The table lists the density of states near the Fermi level and Fermi velocity of 8 crystals with the fcc structure. All values were calculated with WC in FLEUR. Before these calculations, all structures had been relaxed with PBEsol.

```
crystal  DOS within 0.2 eV of the Fermi level (states/eV per atom)  mean Fermi velocity (×10⁵ m/s)
Ca                                                             1.3                           3.601
Ru                                                             1.1                           6.940
Nb                                                             1.5                           5.005
Cu                                                             0.3                          10.859
Cs                                                             1.2                           5.407
Ta                                                             1.2                           5.740
Li                                                             0.5                           7.994
Co                                                             1.1                           3.774
```

Fermi velocity and density of states near the Fermi level tend to move in opposite directions. Where the Fermi velocity is higher, the density of states near the Fermi level is usually lower. Cs and Co run against this trend. Cs has the higher Fermi velocity (5.407 ×10⁵ m/s against 3.774 ×10⁵ m/s). Yet its density of states near the Fermi level is higher, at 1.2 states/eV per atom against 1.1 states/eV per atom. Of all crystals listed, Cu has the highest Fermi velocity (10.859 ×10⁵ m/s). Ca has the lowest Fermi velocity (3.601 ×10⁵ m/s).